Crystals of two elements: formation energy and volume per atom

The formation energy and volume per atom of 13 crystals of two elements are given below. Each value is a calculated result. The calculations used PET-MAD-S 1.6 in UPET 0.3.1.

```json
[
  {"crystal": "AgCl (rock salt)", "formation energy (eV/atom)": -0.6407, "volume per atom (Å³)": 21.4},
  {"crystal": "CaAu3 (I4/mmm)", "formation energy (eV/atom)": -0.5657, "volume per atom (Å³)": 19.7},
  {"crystal": "TaGe2 (P6_222)", "formation energy (eV/atom)": -0.1913, "volume per atom (Å³)": 15.9},
  {"crystal": "Th2Ag (I4/mcm)", "formation energy (eV/atom)": -0.1872, "volume per atom (Å³)": 27.9},
  {"crystal": "TaMo2 (I4/mmm)", "formation energy (eV/atom)": -0.1548, "volume per atom (Å³)": 16.4},
  {"crystal": "MoN (rock salt)", "formation energy (eV/atom)": -0.1143, "volume per atom (Å³)": 10.1},
  {"crystal": "TcN (NiAs type)", "formation energy (eV/atom)": -0.0151, "volume per atom (Å³)": 9.6},
  {"crystal": "Ir5Ru (C2/m)", "formation energy (eV/atom)": -0.0148, "volume per atom (Å³)": 14.1},
  {"crystal": "In2Ag (I4/mmm)", "formation energy (eV/atom)": 0.0009, "volume per atom (Å³)": 22.1},
  {"crystal": "Ge5Sn7 (Cm)", "formation energy (eV/atom)": 0.0676, "volume per atom (Å³)": 30.2},
  {"crystal": "Si3As4 (I-43d)", "formation energy (eV/atom)": 0.1424, "volume per atom (Å³)": 21.3},
  {"crystal": "MgRu (WC type)", "formation energy (eV/atom)": 0.1900, "volume per atom (Å³)": 15.0},
  {"crystal": "Si3Ge (C2)", "formation energy (eV/atom)": 0.1994, "volume per atom (Å³)": 18.9}
]
```

The largest volume per atom belongs to Ge5Sn7, with 30.2 Å³. The smallest belongs to TcN, with 9.6 Å³. There is no clear trend of the formation energy with the volume per atom in this table. 3 crystals contain silver. Their mean volume per atom is 23.8 Å³. The mean for the others is 17.1 Å³. Compare AgCl with Si3As4. Their volumes per atom are close, 21.4 Å³ and 21.3 Å³. Their formation energies are not, -0.6407 eV/atom and 0.1424 eV/atom.